**Calculated minimum direct gap and effective electron mass for crystals of space group Cm**

12 crystals of space group Cm. Columns: minimum direct gap and effective electron mass. Values calculated with LDA, run in VASP.

| crystal | minimum direct gap (eV) | electron mass (mₑ) |
|---|---|---|
| LaYSc2O6 | 3.37 | 1.335 |
| HfTi2Pb3O9 | 2.31 | 0.788 |
| Sc3InO6 | 3.75 | 0.738 |
| ScAlN2 | 2.30 | 0.544 |
| SiGeN2O | 3.65 | 0.466 |
| ScGa2PO7 | 4.12 | 0.465 |
| Zn2Al3GaO8 | 2.47 | 0.321 |
| Al2GaInSe6 | 1.25 | 0.207 |
| Y3AlGaIn3N8 | 1.21 | 0.179 |
| GaInS3 | 1.20 | 0.165 |
| AlGa4As5 | 0.73 | 0.044 |
| AlGa2In2As5 | 0.33 | 0.026 |

Where the effective electron mass is larger, the minimum direct gap is mostly larger too. Exception: HfTi2Pb3O9 has the larger effective electron mass (0.788 mₑ vs 0.465 mₑ for ScGa2PO7), but its minimum direct gap is smaller (2.31 eV vs 4.12 eV).

Another exception: the effective electron mass of LaYSc2O6 is larger than that of Sc3InO6 (1.335 mₑ vs. 0.738 mₑ), yet the minimum direct gap of LaYSc2O6 is smaller (3.37 eV vs. 3.75 eV). The largest effective electron mass belongs to LaYSc2O6 (1.335 mₑ) and the smallest to AlGa2In2As5 (0.026 mₑ).